The density of states near the Fermi level and volume per atom of 7 crystals that contain silicon were calculated with MS0 by means of VASP. The values are reported in the table below. It should be borne in mind that the mean atomic mass is determined by the chemical formula alone and was not calculated.

```
crystal   structure  DOS within 0.2 eV of the Fermi level (states/eV per atom)  volume per atom (Å³)  mean atomic mass (u)
BaSi2        P6/mmm                                                       0.51                24.709                  64.5
VWSiC          Pmm2                                                       0.49                12.386                  68.7
HfNi2Si2     I4/mmm                                                       0.48                13.203                  70.4
HfCo2Si2     I4/mmm                                                       0.36                12.925                  70.5
HfRu2Si2     I4/mmm                                                       0.29                15.198                  87.4
HfCu2Si2     I4/mmm                                                       0.24                13.802                  72.4
LuAuSi        P-6m2                                                       0.20                18.450                 133.3
```

The mean atomic mass tends to be lower where the density of states near the Fermi level is higher. The tendency does not hold for HfRu2Si2 and HfCu2Si2. Here HfRu2Si2 has the higher density of states near the Fermi level (0.29 states/eV per atom, against 0.24 states/eV per atom for HfCu2Si2), but its mean atomic mass, 87.4 u, is higher than the 72.4 u found for HfCu2Si2. Of all entries, the density of states near the Fermi level of BaSi2 is the highest, with 0.51 states/eV per atom. The density of states near the Fermi level of LuAuSi is the lowest, with 0.20 states/eV per atom.